This table gives the net spin moments per atom of 16 crystals that contain iron as calculated with LDA in SIESTA. All calculations start from structures that were relaxed earlier with PBEsol. The mean atomic mass in the table is not a calculated result but follows directly from the formula.

```
crystal     structure  mean atomic mass (u)  net moment per atom (μB)
Fe2Ni2Pt         R-3m                 84.83                     1.375
Fe4Pt          I4/mmm                 83.69                     2.149
BaFe2P2I2        Immm                 80.68                     0.322
Fe3CoPd3         I4mm                 77.96                     1.549
MnFeCo3Pd3       P2/m                 75.86                     1.514
FeNi6Pt         Fm-3m                 75.39                     0.858
Fe3CoNi3         Imm2                 57.51                     1.539
Mn2Fe3Ni7        Fmmm                 57.36                     1.407
CrFe4            C2/m                 55.08                     1.568
FeSiGe         I4/mmm                 52.19                     0.000
FeCo3Si4           R3                 43.12                     0.080
MnFeCo6Si8         R3                 43.07                     0.054
FeCoSi2          P2_1                 42.74                     0.232
FeCoB2         Pmn2_1                 34.10                     0.258
FeNiB2          I-4m2                 34.04                     0.204
FeB2           P6/mmm                 25.82                     0.190
```

No crystal here exceeds Fe4Pt in net spin moment per atom, which reaches 2.149 μB, and none falls below FeSiGe, which comes to 0.000 μB. In most pairs of crystals, the one with the larger net spin moment per atom also has the higher mean atomic mass. The tendency does not hold for CrFe4 compared with BaFe2P2I2. With 1.568 μB its net spin moment per atom is larger than the 0.322 μB of BaFe2P2I2, while its mean atomic mass of 55.08 u is lower than 80.68 u. Another case of this kind involves FeCoB2 and FeSiGe. Although FeCoB2 has the larger net spin moment per atom of the two, 0.258 μB compared with 0.000 μB, its mean atomic mass of 34.10 u is lower than the value of 52.19 u found for FeSiGe. For the 4 crystals that contain silicon, the net spin moment per atom averages 0.091 μB. The others average 1.078 μB. These results say nothing about whether every crystal listed can be made. Some are known only from calculations.